### Films that contain titanium: surface energy, mean nearest-neighbour distance and work function

Below are 9 films that contain titanium with their surface energy, mean nearest-neighbour distance and work function. All values are calculated: PBEsol, run in GPAW.

| crystal | crystal structure | film | surface energy (J/m²) | mean nearest-neighbour distance (Å) | work function (eV) |
|---|---|---|---|---|---|
| ZrTiC2(11-20) | R-3m | 4.8 Å | 3.7 | 2.16 | 3.7 |
| TiGe2(010) | Fddd | 6.4 Å | 1.5 | 2.59 | 4.6 |
| TiTaSi4(110) | C2/m | 3.4 Å | 2.2 | 2.44 | 3.9 |
| TiTaAl6(010) | C2/m | 7.6 Å | 2.1 | 2.68 | 4.4 |
| TiAl2(010) | Pmmn | 9.4 Å | 1.7 | 2.76 | 4.0 |
| TiVSi2Ge2(100) | C2 | 6.2 Å | 1.8 | 2.51 | 4.3 |
| TiGeSb(100) | P4/nmm | 3.7 Å | 1.3 | 2.62 | 4.3 |
| Ti3N2(0001) | R-3c | 7.2 Å | 3.2 | 1.98 | 4.7 |
| TiAlCo2(110) | P4/mmm | 6.2 Å | 2.1 | 2.43 | 4.7 |

- A larger mean nearest-neighbour distance tends to go with a lower surface energy, though not in every case.
- Compare TiTaAl6(010) and TiGe2(010). The mean nearest-neighbour distance of TiTaAl6(010) is larger (2.68 Å against 2.59 Å), but its surface energy, 2.1 J/m², is higher than that of TiGe2(010), 1.5 J/m².
- TiAl2(010) and TiGeSb(100) break the tendency too. TiAl2(010) has the larger mean nearest-neighbour distance (2.76 Å against 2.62 Å), yet its surface energy is higher (1.7 J/m² against 1.3 J/m²).
- The mean nearest-neighbour distance is largest for TiAl2(010), with 2.76 Å, and smallest for Ti3N2(0001), with 1.98 Å.